r2SCAN calculations with the unnamed code were performed for 12 crystals of space group I4/mcm, and the resulting maximum zone-centre phonon frequency without LO shift, density of states near the Fermi level and mean nearest-neighbour distance are given in the table.

```
crystal  max. phonon at Γ, no LO shift (cm⁻¹)  DOS within 0.2 eV of the Fermi level (states/eV per atom)  mean nearest-neighbour distance (Å)
Th2In                                     158                                                      0.948                               3.2254
Th2Au                                     117                                                      1.149                               3.1312
Th2Ga                                     158                                                      0.888                               3.1044
Th2Pd                                     134                                                      0.986                               3.0735
Th2Zn                                     155                                                      1.012                               3.0488
Th2Cu                                     137                                                      1.059                               3.0149
In2Ag                                     162                                                      0.378                               2.9303
Zr2Rh                                     202                                                      1.291                               2.8016
In2Cu                                     166                                                      0.353                               2.7685
In2Ni                                     201                                                      0.415                               2.7067
Zr2Fe                                     253                                                      0.871                               2.6980
CuAg2                                     263                                                      0.291                               2.5756
```

A broad inverse correlation between maximum zone-centre phonon frequency without LO shift and mean nearest-neighbour distance is observed, with a higher maximum zone-centre phonon frequency without LO shift mostly going together with a smaller mean nearest-neighbour distance. This tendency is not followed by Th2In and Th2Pd. Although the maximum zone-centre phonon frequency without LO shift of Th2In is higher (158 cm⁻¹ against 134 cm⁻¹), its mean nearest-neighbour distance of 3.2254 Å is larger than the 3.0735 Å of Th2Pd. Among the crystals listed, CuAg2 exhibits the highest maximum zone-centre phonon frequency without LO shift, at 263 cm⁻¹, while Th2Au exhibits the lowest, at 117 cm⁻¹.